The following table holds calculated band gap, ionisation energy and electron affinity for 10 films that contain lithium. The calculations used LDA and were run in VASP. The crystal structures had been relaxed beforehand with PBEsol.

| crystal | crystal structure | film | band gap (eV) | ionisation energy (eV) | electron affinity (eV) |
|---|---|---|---|---|---|
| LiBiO3(11-20) | R-3c | 8.1 Å | 0.23 | 7.5 | 7.25 |
| LiAsSe2(110) | C2/m | 10.8 Å | 0.47 | 5.3 | 4.83 |
| CaLiP(10-10) | P-62m | 6.0 Å | 0.70 | 3.3 | 2.59 |
| NaLi5P2(11-20) | P3m1 | 10.8 Å | 1.14 | 3.6 | 2.49 |
| Li4NCl(11-20) | R-3m | 5.4 Å | 1.38 | 3.2 | 1.86 |
| RbLiSe(100) | P4/nmm | 11.4 Å | 1.94 | 4.2 | 2.27 |
| LiAgCl2(11-20) | R3m | 8.0 Å | 2.70 | 6.8 | 4.07 |
| LiGaS2(010) | Pna2_1 | 7.9 Å | 2.78 | 6.5 | 3.76 |
| Li2TaNbO6(010) | Amm2 | 13.1 Å | 3.33 | 8.0 | 4.67 |
| LiAlO2(001) | P4_12_12 | 4.7 Å | 3.49 | 6.4 | 2.92 |

The electron affinity ranges from 1.86 eV for Li4NCl(11-20) to 7.25 eV for LiBiO3(11-20). The electron affinity and the ionisation energy mostly rise together: crystals with a larger electron affinity usually show a higher ionisation energy. Compare LiAsSe2(110) and LiAgCl2(11-20): the first has the larger electron affinity, 4.83 eV against 4.07 eV, but its ionisation energy is lower, 5.3 eV against 6.8 eV.